## Results for crystals of space group P4/mmm: density, mean nearest-neighbour distance and formation energy

Calculations with r2SCAN in VASP 6.6.1 provided the density, mean nearest-neighbour distance and formation energy of 9 crystals of space group P4/mmm, which are listed in the table below.

| crystal | density (g/cm³) | mean nearest-neighbour distance (Å) | formation energy (eV/atom) |
|---|---|---|---|
| NaTi2BiO6 | 6.059 | 2.080 | -2.635 |
| MoSiN2 | 6.375 | 2.136 | 0.197 |
| Al4GaCo5 | 6.952 | 2.446 | -0.497 |
| VGa | 7.294 | 2.632 | -0.255 |
| LaLu2YO6 | 7.532 | 2.268 | -3.264 |
| TaNbP2 | 8.640 | 2.525 | -0.589 |
| Ti2TaNbCu4 | 8.867 | 2.658 | 0.083 |
| LuInN2 | 10.028 | 2.358 | -0.994 |
| ScZnAu6 | 15.351 | 2.895 | -0.326 |

A crystal with a larger mean nearest-neighbour distance usually also has a higher density, with some exceptions. The comparison of VGa with LuInN2 departs from the trend: the mean nearest-neighbour distance is 2.632 Å for VGa and 2.358 Å for LuInN2, but the density is 7.294 g/cm³ and 10.028 g/cm³, so VGa has the lower value. The mean nearest-neighbour distance ranges from 2.080 Å for NaTi2BiO6 to 2.895 Å for ScZnAu6.